# Defect formation energy and gap between filled and empty levels computed for oxygen vacancies

VASP was used to calculate the defect formation energy and gap between filled and empty levels of 12 oxygen vacancies with PBE, and the results were entered in the table.

<table>
<tr><th>crystal</th><th>crystal structure</th><th>defect</th><th>defect formation energy (eV)</th><th>gap between filled and empty levels (eV)</th></tr>
<tr><td>Mg4ZnO5</td><td>R-3m</td><td>O vacancy (site 2 of 3), cell of 39 atoms</td><td>6.6</td><td>0.916</td></tr>
<tr><td>Al2O3</td><td>Pbcn</td><td>O vacancy (site 2 of 2), cell of 39 atoms</td><td>6.5</td><td>3.331</td></tr>
<tr><td>YClO</td><td>P4/nmm</td><td>O vacancy, cell of 23 atoms</td><td>6.3</td><td>1.764</td></tr>
<tr><td>LaYAl2O6</td><td>Imm2</td><td>O vacancy (site 2 of 3), cell of 59 atoms</td><td>6.2</td><td>1.662</td></tr>
<tr><td>MgZnO2</td><td>Amm2</td><td>O vacancy (site 6 of 6), cell of 23 atoms</td><td>5.7</td><td>1.378</td></tr>
<tr><td>TaNbO5</td><td>Pmm2</td><td>O vacancy (site 2 of 7), cell of 27 atoms</td><td>5.6</td><td>0.000</td></tr>
<tr><td>AlInCdO4</td><td>R3m</td><td>O vacancy (site 3 of 4), cell of 27 atoms</td><td>5.2</td><td>0.000</td></tr>
<tr><td>ScInSiGeO7</td><td>P1</td><td>O vacancy (site 6 of 7), cell of 32 atoms</td><td>5.2</td><td>2.098</td></tr>
<tr><td>HfTiO4</td><td>P2_1</td><td>O vacancy (site 4 of 4), cell of 23 atoms</td><td>5.0</td><td>0.043</td></tr>
<tr><td>Mg2Al3InO8</td><td>Cm</td><td>O vacancy (site 6 of 8), cell of 55 atoms</td><td>5.0</td><td>1.708</td></tr>
<tr><td>Zn3CdO4</td><td>Cm</td><td>O vacancy (site 5 of 8), cell of 31 atoms</td><td>3.7</td><td>0.490</td></tr>
<tr><td>Zr2SiGeO8</td><td>I-4</td><td>O vacancy (next to 1 Ge), cell of 23 atoms</td><td>3.6</td><td>2.842</td></tr>
</table>

The defect formation energy ranged from 3.6 eV for the O vacancy in Zr2SiGeO8 to 6.6 eV for the O vacancy in Mg4ZnO5. The defect formation energy and the gap between filled and empty levels showed no evident connection among these crystals. Although the defect formation energy of the O vacancy in Mg4ZnO5 (6.6 eV) was close to that of the O vacancy in Al2O3 (6.5 eV), the gap between filled and empty levels differed markedly between them, 0.916 eV against 3.331 eV.

The defects were taken as neutral, and their energies were given for atoms exchanged with the pure elements.